Crystals of space group R-3m: Grüneisen parameter and Young's modulus

This page collects calculated Grüneisen parameter and Young's modulus for 16 crystals of space group R-3m. The calculations used PBEsol in VASP.

```
crystal    Grüneisen parameter at 300 K  Young's modulus (GPa)
BaZn                                1.1                  40.99
LiSbTe2                             1.7                  54.34
AgBiTe2                             2.3                  55.20
KLaS2                               1.3                  59.96
InTlS2                              1.8                  65.79
BaSiF6                              1.4                  72.10
MgHgO2                              1.2                  77.41
Sr2NCl                              1.5                  80.25
NaScS2                              1.4                  90.14
SiGe                                0.6                 137.83
NaScO2                              1.5                 184.33
CuPt                                2.3                 238.35
ScAlIn2N4                           2.0                 294.27
Y2MgB6                              1.3                 319.64
TiAl2B6                             1.6                 359.02
Ti2TaB6                             1.4                 598.83
```

The table shows no clear link between Grüneisen parameter and Young's modulus.